## Calculated maximum shift of a host atom, outward shift of the neighbours and defect formation energy of tin vacancies in crystals that contain tin

All maximum shift of a host atom, outward shift of the neighbours and defect formation energy values for the 11 tin vacancies in crystals that contain tin below were calculated in MACE 0.3.16 at the MACE-MPA-0 level.

```
crystal     crystal structure                                                defect  max. shift of a host atom (Å)  mean outward shift of neighbours (Å)  defect formation energy (eV)
SiGeSn2O8                Cmm2            Sn vacancy (site 2 of 2), cell of 23 atoms                           0.13                                 0.050                        10.220
Na4SnO4                   P-1                          Sn vacancy, cell of 35 atoms                           0.83                                 0.362                         9.903
SiSn3O8                  Immm            Sn vacancy (site 2 of 2), cell of 35 atoms                           0.18                                 0.048                         9.874
Sn2SeS3                  Imm2   Sn vacancy (next to 4 S and 2 Se), cell of 23 atoms                           1.02                                 0.062                         3.625
Li2SnN2                 P-3m1                          Sn vacancy, cell of 44 atoms                           0.54                                 0.161                         3.299
SiSnC2                  P-4m2                          Sn vacancy, cell of 31 atoms                           0.15                                 0.066                         2.373
Si3Sn                  Pmn2_1                          Sn vacancy, cell of 31 atoms                           0.62                                -0.389                         2.160
FeCu2SnSe4              I-42m                          Sn vacancy, cell of 31 atoms                           0.13                                -0.085                         1.540
Ge5Sn                    P3m1                          Sn vacancy, cell of 23 atoms                           0.49                                -0.440                         1.522
Si4Ge3Sn3                 R3m           Sn vacancy (next to 4 Si), cell of 29 atoms                           2.56                                -0.784                         0.700
SiGeSn2                  P3m1  Sn vacancy (next to 1 Ge and 3 Sn), cell of 35 atoms                           0.61                                -0.425                         0.283
```

Of all the crystals in the table, the Sn vacancy in Na4SnO4 shows the largest outward shift of the neighbours (0.362 Å) and the Sn vacancy in Si4Ge3Sn3 the smallest (-0.784 Å). The defect formation energy and the outward shift of the neighbours tend to rise together: where the defect formation energy is higher, the outward shift of the neighbours is mostly larger too. This is not without exceptions. The Sn vacancy in SiGeSn2O8, whose defect formation energy of 10.220 eV is higher than that of the Sn vacancy in Li2SnN2 (3.299 eV), has an outward shift of the neighbours of 0.050 Å, which is smaller than the 0.161 Å of the Sn vacancy in Li2SnN2.

The defects are neutral, and their energies refer to atoms exchanged with the pure elements.